**Gap between filled and empty levels and maximum atomic spin moment for point defects in crystals that contain oxygen**

The data set covers 10 point defects in crystals that contain oxygen. For each crystal it gives gap between filled and empty levels and maximum atomic spin moment, calculated with PBEsol+U using VASP. The crystal structures were relaxed with PBE before these calculations.

| crystal | crystal structure | defect | gap between filled and empty levels (eV) | max. spin moment of an atom (μB) |
|---|---|---|---|---|
| BiFeO3 | R3c | Sn-doped, cell of 30 atoms | 0.3 | 4.186 |
| HfTi3O8 | Cmmm | Nb-doped, cell of 24 atoms | 0.0 | 0.309 |
| FeH4Cl2O2 | C2/m | Cl vacancy, cell of 35 atoms | 1.2 | 3.780 |
| NbFeO4 | Cmmm | F-doped, cell of 36 atoms | 0.0 | 4.290 |
| ZnCdO2 | Cm | 25% Mn, +3% biaxial strain in the (10-10) plane | 0.0 | 4.538 |
| VS2O8 | R3 | Li interstitial, cell of 34 atoms | 0.0 | 1.683 |
| FeBO3 | R-3c | Mg-doped, cell of 40 atoms | 0.0 | 4.266 |
| TiMn2SnO6 | R3 | Bi-doped, cell of 40 atoms | 0.1 | 4.635 |
| Mg4CdO5 | I4/m | Cu-doped, cell of 40 atoms | 1.6 | 0.720 |
| MgZnO2 | Cmmm | Mg vacancy, cell of 31 atoms | 0.0 | 0.339 |

The maximum atomic spin moment does not follow the gap between filled and empty levels in any clear way here. The maximum atomic spin moment ranges from 0.309 μB for Nb-doped HfTi3O8 to 4.635 μB for Bi-doped TiMn2SnO6.